A look at Fermi velocity and lattice parameter a in crystals of the CsCl type that contain zinc

For 6 crystals of the CsCl type that contain zinc, we calculated the Fermi velocity and lattice parameter a. The calculations used LDA and were carried out in VASP.

<table>
<tr><th>crystal</th><th>mean Fermi velocity (×10⁵ m/s)</th><th>a (Å)</th></tr>
<tr><td>ZnPd</td><td>6.63</td><td>2.988</td></tr>
<tr><td>GdZn</td><td>3.11</td><td>3.492</td></tr>
<tr><td>LaZn</td><td>4.54</td><td>3.650</td></tr>
<tr><td>LiZn</td><td>11.09</td><td>2.977</td></tr>
<tr><td>TmZn</td><td>0.70</td><td>3.443</td></tr>
<tr><td>MnZn</td><td>2.70</td><td>2.902</td></tr>
</table>

At the top of the lattice parameter a scale sits LaZn, with 3.650 Å. At the bottom sits MnZn, with 2.902 Å. Sorting the crystals by Fermi velocity does not sort them by lattice parameter a in any recognisable way.